# Table of layer spacing and effective hole mass for sheets that contain selenium

The layer spacing and effective hole mass of 8 sheets that contain selenium were calculated with PBE+D3(BJ), using VASP, and are given in the table.

| crystal | form | layer spacing (Å) | hole mass (mₑ) |
|---|---|---|---|
| Hf2Sn2Se5S3 | 2 layers | 6.0398 | 0.34 |
| TiPt2Se4S2 | 2 layers | 5.5335 | 0.41 |
| HfPtSe3S | 4 layers | 5.8986 | 0.45 |
| MoTeSe | 4 layers | 6.5957 | 0.74 |
| MoSeS | 3 layers | 6.2150 | 0.95 |
| BiSbSe2I2 | 2 layers | 10.4555 | 2.45 |
| Bi2SeS2 | 2 layers | 9.3409 | 6.44 |
| In3Se2S | 2 layers | 8.2616 | 6.49 |

- Layer spacing tends to be larger where effective hole mass is larger.
- One exception: the effective hole mass of In3Se2S is larger than that of BiSbSe2I2, 6.49 mₑ against 2.45 mₑ, yet its layer spacing, 8.2616 Å, is smaller than 10.4555 Å.
- In3Se2S has the largest effective hole mass at 6.49 mₑ. Hf2Sn2Se5S3 has the smallest effective hole mass at 0.34 mₑ.